For 12 crystals that contain scandium, the table gives the minimum direct gaps as we calculate them with PBE, using SIESTA. The mean atomic mass does not come from the calculations: it follows from the formula.

| crystal | structure | mean atomic mass (u) | minimum direct gap (eV) |
|---|---|---|---|
| ScPdSb | half-Heusler | 91 | 1.1 |
| ScCuTe2 | P3m1 | 91 | 0.7 |
| ScGaIn2N4 | Cmmm | 50 | 0.5 |
| ScTaO4 | P2_1 | 48 | 3.1 |
| YSc3In3N7 | I4mm | 48 | 0.2 |
| BaSc2SnO6 | R32 | 44 | 1.3 |
| ScGa2InO6 | P-3m1 | 40 | 2.0 |
| ScGaN2 | Pna2_1 | 36 | 3.4 |
| Sc2Al2InN5 | C2/m | 33 | 1.6 |
| YSc3O6 | R3 | 32 | 4.3 |
| ScAlO3 | R-3c | 24 | 3.9 |
| Sc2GaH9 | P-3m1 | 14 | 2.3 |

We see mean atomic mass and minimum direct gap move in opposite directions in most rows: a crystal with a higher mean atomic mass usually has a smaller minimum direct gap. ScPdSb and YSc3In3N7 go against this tendency: ScPdSb has the higher mean atomic mass (91 u against 48 u), yet its minimum direct gap is larger, 1.1 eV against 0.2 eV.